## Transverse speed of sound, volume per atom and Young's modulus across crystals that contain oxygen

The transverse speed of sound, volume per atom and Young's modulus in this table came from SevenNet-0 calculations run in SevenNet, one for each of the 9 crystals that contain oxygen.

| crystal | structure | transverse speed of sound (km/s) | volume per atom (Å³) | Young's modulus (GPa) |
|---|---|---|---|---|
| TiTaO4 | P2_1/c | 3.25 | 11.5 | 197.50 |
| Ti2Sb2O7 | Fd-3m | 3.42 | 12.3 | 172.17 |
| Zr2TaRuO8 | Imm2 | 3.06 | 12.5 | 167.17 |
| Mg2Zn3CdO6 | Cm | 2.77 | 13.1 | 100.15 |
| Mg2Zn3Cd2O7 | R3m | 2.47 | 13.6 | 84.97 |
| BaSrHf2O6 | Cmmm | 3.48 | 14.5 | 235.25 |
| FeTeO4F | C2/c | 2.45 | 14.9 | 64.24 |
| CaZr4O8 | R-3m | 2.55 | 15.6 | 73.73 |
| Ba3SiO | Pm-3m | 1.81 | 32.6 | 40.61 |

For volume per atom, the range ran from 11.5 Å³ for TiTaO4 up to 32.6 Å³ for Ba3SiO. On the whole, volume per atom and Young's modulus pulled in opposite directions here. Where the volume per atom was larger, the Young's modulus was mostly lower. One exception was BaSrHf2O6 against Zr2TaRuO8. BaSrHf2O6 had the larger volume per atom (14.5 Å³ against 12.5 Å³), yet its Young's modulus was higher, 235.25 GPa against 167.17 GPa.